We ran PBE+D3(BJ) calculations in VASP on 10 crystals of two elements, and the table shows the resulting elastic constant C44 and longitudinal speed of sound.

```
crystal,structure,C44 (GPa),longitudinal speed of sound (km/s)
CdSe,zinc blende,20.54,3.515
GeS2,I-42d,32.43,3.790
CdSe,rock salt,25.10,3.974
CdS,zinc blende,24.26,4.111
AlSb,zinc blende,37.76,4.701
SrH2,fluorite,25.49,4.853
InN,zinc blende,77.19,5.362
CaH2,fluorite,31.08,7.103
GeO2,P4_2/mnm,136.85,7.975
BP,zinc blende,195.36,11.422
```

- As a rule of thumb for this table, a higher elastic constant C44 goes along with a higher longitudinal speed of sound, though not in every case.
- One exception to this is GeS2, which has a higher elastic constant C44 than CdS (32.43 GPa against 24.26 GPa), yet its longitudinal speed of sound of 3.790 km/s is lower than the 4.111 km/s of CdS.
- Averaged over the 3 crystals that contain cadmium, the elastic constant C44 is 23.30 GPa, compared with 76.59 GPa for the rest.
- Of all the crystals in the table, BP has the highest elastic constant C44 at 195.36 GPa, while CdSe (zinc blende) has the lowest at 20.54 GPa.